## Results for crystals of space group I-42m: density, formation energy and mean nearest-neighbour distance

For 10 crystals of space group I-42m, the table gives the density, formation energy and mean nearest-neighbour distance as we calculate them with r2SCAN+rVV10, using the unnamed plane-wave code. The results say nothing about whether all of these crystals can be made. Some of them exist only on paper.

```
crystal     density (g/cm³)  formation energy (eV/atom)  mean nearest-neighbour distance (Å)
Mg2AlAgS4             2.975                      -1.333                                 2.34
CaBe3O4               3.163                      -2.777                                 1.73
Al4SbAsP2             3.313                      -0.533                                 2.44
Ga4SbAsP2             4.939                      -0.374                                 2.42
Zn2AlAgTe4            5.523                      -0.459                                 2.64
SrLaTi2O6             5.815                      -3.596                                 2.09
SrCaSn2O6             5.997                      -2.536                                 2.14
KZr2BiO6              6.413                      -2.843                                 2.19
SrLaNb2O6             6.468                      -3.122                                 2.15
LaYGa2O6              6.851                      -3.006                                 2.04
```

Crystals with a higher formation energy mostly have a larger mean nearest-neighbour distance as well. CaBe3O4 and SrLaNb2O6 go against this tendency: CaBe3O4 has the higher formation energy (-2.777 eV/atom against -3.122 eV/atom), yet its mean nearest-neighbour distance is smaller, 1.73 Å against 2.15 Å. A second exception involves SrCaSn2O6 and KZr2BiO6: SrCaSn2O6 has the higher formation energy (-2.536 eV/atom against -2.843 eV/atom), yet its mean nearest-neighbour distance is smaller than that of KZr2BiO6 (2.14 Å against 2.19 Å). Of all entries, Zn2AlAgTe4 shows the largest mean nearest-neighbour distance (2.64 Å) and CaBe3O4 the smallest mean nearest-neighbour distance (1.73 Å).